**Crystals that contain tungsten: mean nearest-neighbour distance and minimum direct gap**

The numbers below are calculated, not measured. They give mean nearest-neighbour distance and minimum direct gap for 11 crystals that contain tungsten, from rVV10 runs in Quantum ESPRESSO 7.5. The mean atomic mass isn't a calculated result. It follows from the formula.

```json
[
  {"crystal": "TiWO5 (I4mm)", "mean nearest-neighbour distance (Å)": 1.8671, "minimum direct gap (eV)": 0.762, "mean atomic mass (u)": 44.53},
  {"crystal": "ZnWO4 (I4_1/a)", "mean nearest-neighbour distance (Å)": 1.8713, "minimum direct gap (eV)": 2.057, "mean atomic mass (u)": 52.20},
  {"crystal": "ZnWO4 (C2/c)", "mean nearest-neighbour distance (Å)": 1.8727, "minimum direct gap (eV)": 3.202, "mean atomic mass (u)": 52.20},
  {"crystal": "ZnWO4 (P2/c)", "mean nearest-neighbour distance (Å)": 1.8977, "minimum direct gap (eV)": 2.789, "mean atomic mass (u)": 52.20},
  {"crystal": "WO3 (ReO3 type)", "mean nearest-neighbour distance (Å)": 1.9236, "minimum direct gap (eV)": 1.666, "mean atomic mass (u)": 57.96},
  {"crystal": "W2Se3S (P3m1)", "mean nearest-neighbour distance (Å)": 2.5264, "minimum direct gap (eV)": 1.168, "mean atomic mass (u)": 106.11},
  {"crystal": "W3MoSe8 (P-6m2)", "mean nearest-neighbour distance (Å)": 2.5713, "minimum direct gap (eV)": 1.136, "mean atomic mass (u)": 106.60},
  {"crystal": "WSe2 (P6_3/mmc)", "mean nearest-neighbour distance (Å)": 2.5727, "minimum direct gap (eV)": 1.410, "mean atomic mass (u)": 113.93},
  {"crystal": "WMoTe3S (P3m1)", "mean nearest-neighbour distance (Å)": 2.6710, "minimum direct gap (eV)": 0.626, "mean atomic mass (u)": 115.77},
  {"crystal": "WMo3Te8 (Pmm2)", "mean nearest-neighbour distance (Å)": 2.7753, "minimum direct gap (eV)": 0.763, "mean atomic mass (u)": 124.37},
  {"crystal": "W2Te3Se (P3m1)", "mean nearest-neighbour distance (Å)": 2.7140, "minimum direct gap (eV)": 0.722, "mean atomic mass (u)": 138.24}
]
```

Mean nearest-neighbour distance and mean atomic mass tend to go together. Where the mean nearest-neighbour distance is larger, the mean atomic mass is usually higher too. W2Te3Se and WMo3Te8 are a counterexample. With 2.7753 Å against 2.7140 Å, WMo3Te8 has the larger mean nearest-neighbour distance. But its mean atomic mass is lower: 124.37 u, against 138.24 u for W2Te3Se.